Using VASP with PBE, the lattice parameter a and density were calculated for 9 crystals with the cubic Laves structure, and the table below gives the values. Derived from the formula alone, the mean atomic mass is not a calculated result.

| crystal | mean atomic mass (u) | a (Å) | density (g/cm³) |
|---|---|---|---|
| Co2Bi | 109 | 7.291 | 11.20 |
| Cs2B | 92 | 10.683 | 3.01 |
| WSi2 | 80 | 6.826 | 10.01 |
| PtW2 | 188 | 7.381 | 18.60 |
| Na2Cd | 53 | 9.046 | 2.84 |
| Ga2Mo | 78 | 7.132 | 8.64 |
| Ta2Mo | 153 | 7.609 | 13.81 |
| PdPt2 | 166 | 7.392 | 16.39 |
| TmP2 | 77 | 7.526 | 7.20 |

A tendency can be seen for the mean atomic mass to be higher in crystals whose density is higher. An exception to the tendency is found in Ga2Mo and Cs2B, where the density is higher for Ga2Mo (8.64 g/cm³ versus 3.01 g/cm³) while the mean atomic mass of Ga2Mo is lower (78 u versus 92 u). In the comparison of Cs2B and Ga2Mo, the heavier atoms belong to Cs2B, yet the lower density does too. Its atoms take up more room (50.8 Å³ against 15.1 Å³), and that accounts for the difference. PtW2 has the highest density in the table, 18.60 g/cm³, and Na2Cd the lowest density, 2.84 g/cm³.